Crystals of space group P4/mmm: densities of states near the Fermi level

Below are the densities of states near the Fermi level of 13 crystals of space group P4/mmm. They were calculated, not measured. The method was PBEsol, and the program was SIESTA 5.4.2. Mean atomic masses come from the formulas alone. No calculation was needed for them.

```
crystal,DOS within 0.2 eV of the Fermi level (states/eV per atom),mean atomic mass (u)
Li3La,1.53,39.9
MgSnO2,0.08,43.8
Mn6ZnAlC2,0.79,44.6
Al5CuWMo,0.12,59.8
Mn4Co3Pd,0.75,62.9
NbTeF2,0.56,64.6
ZrGa5Co,0.37,71.3
Ti3Cu2W,1.17,75.8
FePd,0.65,81.1
Hf2CN,0.21,95.7
TaNb3,1.47,114.9
NaPb,0.45,115.1
CuAu,0.29,130.3
```

Sorted by density of states near the Fermi level, the table starts with MgSnO2 at 0.08 states/eV per atom. It ends with Li3La at 1.53 states/eV per atom. The mean atomic masses and the densities of states near the Fermi level of these crystals appear unrelated.